# Table of distance to the site's neighbours and change in volume per atom for point defects in crystals that contain selenium

Below are distance to the site's neighbours and change in volume per atom for 14 point defects in crystals that contain selenium. All numbers come from rev-vdW-DF2 calculations run in VASP.

| crystal | crystal structure | defect | mean distance to neighbours (Å) | change in volume (%) |
|---|---|---|---|---|
| ZrMoTe2Se2 | P3m1 | 25% Sb | 3.0527 | −0.106 |
| Sb2Te2Se | P-1 | Cl-doped, cell of 30 atoms | 3.1343 | 0.664 |
| ZrSe2 | CdI2 type | V-doped, cell of 27 atoms | 2.5725 | −2.748 |
| Sn4SeS7 | P3m1 | As-doped, cell of 36 atoms | 2.7078 | −0.525 |
| NbMo3Se4S4 | Pm | 12.5% Sb | 2.8847 | 1.661 |
| Mo2Te3Se | P-3m1 | 5.56% Bi | 2.8905 | 0.046 |
| WMoTe2Se2 | P3m1 | Ti-doped, cell of 24 atoms | 2.6431 | 0.473 |
| ZrHf3Se5S3 | Cm | Br-doped, cell of 24 atoms | 2.7845 | −0.230 |
| TiMo3Te6Se2 | P3m1 | 16.7% Sb | 3.0504 | 2.336 |
| ZrHf3Se8 | P2/m | As-doped, cell of 24 atoms | 2.6590 | −1.386 |
| GeSb2Se4 | R3m | 25% I | 3.4223 | 5.641 |
| W2Mo2SeS7 | P3m1 | 14.3% P | 2.4371 | −0.805 |
| ZrPt2Se6 | P-3m1 | I-doped, cell of 36 atoms | 2.7430 | 1.781 |
| TaMoTeSe3 | P3m1 | 8.33% Sb | 2.8400 | 0.192 |

Between V-doped ZrSe2 (−2.748 %) and GeSb2Se4 with 25% I (5.641 %) lies the whole spread of change in volume per atom in this table. A larger distance to the site's neighbours tends to come with a larger change in volume per atom in this set. ZrMoTe2Se2 with 25% Sb and I-doped ZrPt2Se6 go against this: ZrMoTe2Se2 with 25% Sb has the larger distance to the site's neighbours (3.0527 Å against 2.7430 Å), yet its change in volume per atom is smaller, −0.106 % against 1.781 %. Here too the tendency breaks down. With 2.7845 Å, Br-doped ZrHf3Se5S3 has a larger distance to the site's neighbours than Ti-doped WMoTe2Se2 (2.6431 Å). Its change in volume per atom of −0.230 % is nonetheless smaller than the 0.473 % found for Ti-doped WMoTe2Se2.